Crystals of space group P4/nmm that contain oxygen and their lattice parameter a and maximum zone-centre phonon frequency without LO shift

Below you'll find 6 crystals of space group P4/nmm that contain oxygen with their lattice parameter a and maximum zone-centre phonon frequency without LO shift. These are calculated values. The method was PBE+D3(BJ), run in VASP.

```
crystal  a (Å)  max. phonon at Γ, no LO shift (cm⁻¹)
SrO      4.431                                   376
LaIO     4.139                                   446
LuBiS2O  3.860                                   525
MgO      3.973                                   659
SnPbO2   3.931                                   482
ScBiS2O  3.773                                   527
```

Crystals with a higher maximum zone-centre phonon frequency without LO shift mostly have a smaller lattice parameter a. It is a tendency, not a strict rule. MgO is one case that doesn't fit. Its maximum zone-centre phonon frequency without LO shift of 659 cm⁻¹ is higher than the 525 cm⁻¹ of LuBiS2O. Its lattice parameter a of 3.973 Å is larger than the 3.860 Å of LuBiS2O. The largest lattice parameter a belongs to SrO, with 4.431 Å. The smallest belongs to ScBiS2O, with 3.773 Å.